# Computed band gap, maximum zone-centre phonon frequency without LO shift, minimum optical phonon frequency and elastic constant C44 for crystals of space group R-3m

We computed the band gap, maximum zone-centre phonon frequency without LO shift, minimum optical phonon frequency and elastic constant C44 of 8 crystals of space group R-3m at the LDA level in the unnamed plane-wave code, and the table gathers the values.

| crystal | band gap (eV) | max. phonon at Γ, no LO shift (cm⁻¹) | min. optical phonon at Γ (cm⁻¹) | C44 (GPa) |
|---|---|---|---|---|
| Tl4C3 | 0.000 | 453.8 | 32.4 | 26.8 |
| Cu4Pt | 0.000 | 268.2 | 57.6 | 58.9 |
| Zr5Si2C3 | 0.000 | 619.8 | 76.4 | 140.8 |
| Y2ScGaN4 | 0.449 | 615.7 | 80.2 | 91.3 |
| LaCo2Ge | 0.000 | 288.4 | 80.3 | 23.3 |
| MgSc4Al2Cd | 0.000 | 288.8 | 89.4 | 39.9 |
| Y2ScInN4 | 0.719 | 593.7 | 96.6 | 100.5 |
| YTaC2 | 0.000 | 688.5 | 148.1 | 179.6 |

The elastic constant C44 ranges from 23.3 GPa for LaCo2Ge to 179.6 GPa for YTaC2. Crystals with a higher maximum zone-centre phonon frequency without LO shift mostly show a higher elastic constant C44 too, although not every pair need follow this. One exception is given by Tl4C3 and Cu4Pt: the maximum zone-centre phonon frequency without LO shift is higher for Tl4C3 (453.8 cm⁻¹) than for Cu4Pt (268.2 cm⁻¹), while the elastic constant C44 is lower for Tl4C3 (26.8 GPa) than for Cu4Pt (58.9 GPa). Calculations of this kind do not tell us whether all of these crystals can be made, and some of them exist only on paper.